Here we turn to 8 crystals of space group P-43m that contain selenium. Their band gap, density and lattice parameter a, as calculated with PBEsol in GPAW, are listed in the table that follows.

| crystal | band gap (eV) | density (g/cm³) | a (Å) |
|---|---|---|---|
| Cu3AsSe4 | 0.000 | 5.703 | 5.532 |
| ZnHg3Se4 | 0.000 | 7.495 | 6.017 |
| Rb4ZrSe4 | 2.633 | 3.755 | 6.919 |
| Rb4TiSe4 | 2.189 | 3.687 | 6.824 |
| Na2Cd3Se4 | 0.911 | 4.668 | 6.289 |
| Zn4SeS3 | 1.784 | 4.535 | 5.424 |
| Rb4HfSe4 | 2.513 | 4.201 | 6.914 |
| TaAg3Se4 | 1.448 | 5.980 | 6.107 |

The lattice parameter a ranges from 5.424 Å for Zn4SeS3 up to 6.919 Å for Rb4ZrSe4. The table suggests that the lattice parameter a generally follows the band gap: crystals whose band gap is larger mostly have a lattice parameter a that is larger too.

Looking closely, Zn4SeS3 and ZnHg3Se4 do not fit the pattern. The band gap is 1.784 eV for Zn4SeS3 and 0.000 eV for ZnHg3Se4, while the lattice parameter a is 5.424 Å for Zn4SeS3 and 6.017 Å for ZnHg3Se4, so the lattice parameter a of Zn4SeS3 is smaller. Among the crystals, 3 contain rubidium. Their lattice parameter a averages 6.886 Å, and that of the others averages 5.874 Å. In the series Rb4TiSe4 6.824 Å, Rb4ZrSe4 6.919 Å, Rb4HfSe4 6.914 Å, only one element changes, moving down a group of the periodic table, yet the lattice parameter a neither rises nor falls all the way.